The effective electron mass and effective hole mass shown below were not measured but calculated, with r2SCAN in VASP 6.6.1, for 8 crystals of three elements. It is important to know that the atomic positions and cell shapes came from an earlier relaxation with PBEsol. The mean atomic mass is listed only for comparison, since it can be found from the formula without any calculation.

```
crystal   structure  electron mass (mₑ)  mean atomic mass (u)  hole mass (mₑ)
Ga5SbAs4      I-4m2                0.04                  77.0            0.09
GaAlSb2          Cm                0.09                  85.1            0.15
HfSn3O8        Pmmm                0.22                  55.2            0.96
AlInO3           Cm                0.30                  38.0            2.90
ScAlN2         P2/m                0.36                  25.0            0.46
Si2GeN4          Pm                0.40                  26.4            1.15
LuYO3          R-3c                0.49                  62.4            0.93
KBrO4        I4_1/a                0.86                  30.5            6.63
```

As a rule of thumb for this table, a larger effective electron mass mostly comes with a larger effective hole mass, even if not every pair of crystals follows it. Not every pair follows the trend, however. LuYO3 has a larger effective electron mass than AlInO3, with 0.49 mₑ compared with 0.30 mₑ, but its effective hole mass of 0.93 mₑ is smaller than the 2.90 mₑ of AlInO3.